Calculated elastic constant C12, maximum zone-centre phonon frequency without LO shift and mean nearest-neighbour distance of crystals that contain nickel

For 8 crystals that contain nickel, the table reports the elastic constant C12, maximum zone-centre phonon frequency without LO shift and mean nearest-neighbour distance as calculated with PET-OMat-S in UPET 0.3.1.

| crystal | structure | C12 (GPa) | max. phonon at Γ, no LO shift (cm⁻¹) | mean nearest-neighbour distance (Å) |
|---|---|---|---|---|
| Co2Ni3O5 | R-3m | 120.2 | 536 | 2.1223 |
| CeNi2SiGe | I4mm | 75.6 | 339 | 2.4866 |
| NiO | rock salt | 102.3 | 328 | 2.1126 |
| AlNi2Cu4Pt | R-3m | 128.2 | 311 | 2.4838 |
| Fe5Co6NiPt2 | P4mm | 148.2 | 279 | 2.4550 |
| NiCuSbAs | P3m1 | 82.5 | 244 | 2.4950 |
| GaNiSn | I4mm | 58.4 | 158 | 2.6168 |
| LaNiSb | half-Heusler | 33.9 | 154 | 2.8658 |

Crystals with a higher elastic constant C12 tend to have a smaller mean nearest-neighbour distance, though not in every case. AlNi2Cu4Pt runs against this trend. Its elastic constant C12 is higher than that of NiO (128.2 GPa against 102.3 GPa), yet its mean nearest-neighbour distance is larger (2.4838 Å against 2.1126 Å). Fe5Co6NiPt2 shows the highest elastic constant C12 in the table, at 148.2 GPa, while LaNiSb shows the lowest elastic constant C12, at 33.9 GPa.